### Table of density of states near the Fermi level, maximum shift of a host atom and outward shift of the neighbours for point defects in crystals that contain carbon

We calculated the density of states near the Fermi level, maximum shift of a host atom and outward shift of the neighbours of 16 point defects in crystals that contain carbon with r2SCAN. The calculations were run in the unnamed code. The results are in the table.

\begin{tabular}{lrrrrr}
\hline
crystal & crystal structure & defect & DOS within 0.4 eV of the Fermi level (states/eV per atom) & max. shift of a host atom (Å) & mean outward shift of neighbours (Å) \\
\hline
ThAl4C4 & I4/m & Al vacancy, cell of 26 atoms & 0.384 & 0.228 & 0.1 \\
Zr4CN3 & C2/m & C-on-N antisite (site 2 of 2), cell of 32 atoms & 0.267 & 0.031 & 0.0 \\
V2AlC & P6\_3/mmc & Al vacancy, cell of 31 atoms & 0.602 & 0.069 & 0.0 \\
Hf6Al2CN & C2/m & Al vacancy, cell of 29 atoms & 0.548 & 0.077 & 0.0 \\
Hf4TiC2N3 & R3m & N vacancy (site 1 of 3), cell of 29 atoms & 0.248 & 0.077 & 0.1 \\
Ta2WMoC4 & Amm2 & C vacancy (next to 2 Mo, 3 Ta and 1 W), cell of 23 atoms & 0.455 & 0.049 & 0.0 \\
Si5C3 & P3m1 & Si-on-C antisite (site 2 of 3), cell of 32 atoms & 0.129 & 0.648 & 0.3 \\
ZrHfC2 & R-3m & Zr-on-Hf antisite, +1\% biaxial strain in the (0001) plane, cell of 32 atoms & 0.135 & 0.014 & 0.0 \\
Ti2CN & R-3m & C vacancy, cell of 27 atoms & 0.319 & 0.114 & 0.1 \\
Si2GeC & P3m1 & Ge-on-Si antisite (4-fold site), cell of 36 atoms & 0.161 & 0.061 & 0.1 \\
Ti8C5 & R-3m & C vacancy (site 1 of 3), cell of 25 atoms & 0.573 & 0.070 & 0.1 \\
Nb2CN & Pmm2 & Nb vacancy (next to 4 C and 2 N), cell of 31 atoms & 0.420 & 0.201 & 0.2 \\
Ta3CN2 & R32 & N vacancy, cell of 23 atoms & 0.413 & 0.031 & 0.0 \\
NbW2Mo2C5 & P3m1 & W-on-Nb antisite, cell of 40 atoms & 0.284 & 0.038 & 0.0 \\
Hf3GaC & Cmcm & Hf-on-Ga antisite, cell of 30 atoms & 0.502 & 0.130 & 0.0 \\
Zr4C3N & Pm-3m & Zr vacancy (next to 4 C and 2 N), cell of 31 atoms & 0.183 & 0.140 & 0.1 \\
\hline
\end{tabular}

The outward shift of the neighbours and the maximum shift of a host atom tend to rise together. A crystal with a larger outward shift of the neighbours usually has a larger maximum shift of a host atom too. The Ge-on-Si antisite in Si2GeC and the Hf-on-Ga antisite in Hf3GaC go against this trend. The outward shift of the neighbours of the Ge-on-Si antisite in Si2GeC is larger (0.1 Å against 0.0 Å). But its maximum shift of a host atom is smaller (0.061 Å against 0.130 Å). Of all the crystals, the Si-on-C antisite in Si5C3 has the largest maximum shift of a host atom (0.648 Å). The Zr-on-Hf antisite in ZrHfC2 has the smallest maximum shift of a host atom (0.014 Å).